The table lists distance to the site's neighbours, change in volume per atom and maximum gap near the Fermi level for 12 point defects in crystals that contain oxygen, all calculated with PBEsol in the unnamed code.

```
crystal	crystal structure	defect	mean distance to neighbours (Å)	change in volume (%)	max. gap near the Fermi level (eV)
LaYTa2O8	C2	Nb-doped, cell of 48 atoms	1.896	0.039	3.828
Al3GaO6	Cm	Zn-doped, cell of 30 atoms	2.076	1.891	3.673
AlGaO3	R32	Ge-doped, cell of 40 atoms	2.039	2.069	3.177
HfPbO3	Pbam	Al-doped, cell of 40 atoms	1.832	-2.198	2.736
KLiTaNbO6	R3	Ba-doped, cell of 40 atoms	2.799	1.379	2.224
AlGa2InO6	Cm	Si-doped, cell of 30 atoms	1.665	0.337	2.159
CaAl2O4	P2_1/m	12.5% P	2.481	20.930	2.132
TiO2	Pnma	12.5% Sb	2.048	3.500	2.107
TaNO	P2_1/c	12.5% P	2.348	5.099	1.225
TaNbV2O10	Pm	5% N	1.654	0.085	0.980
ZnMoO4	P2/c	P-doped, cell of 48 atoms	2.128	2.670	0.952
Ba2In2O5	Ima2	S-doped, cell of 36 atoms	2.422	3.302	0.902
```

There is a general tendency here for a larger change in volume per atom to go with a larger distance to the site's neighbours. Against the trend, TiO2 with 12.5% Sb has a distance to the site's neighbours of 2.048 Å, smaller than the 2.799 Å of Ba-doped KLiTaNbO6, even though its change in volume per atom of 3.500 % is larger than the 1.379 % of Ba-doped KLiTaNbO6. Range of change in volume per atom: from -2.198 % for Al-doped HfPbO3 up to 20.930 % for CaAl2O4 with 12.5% P.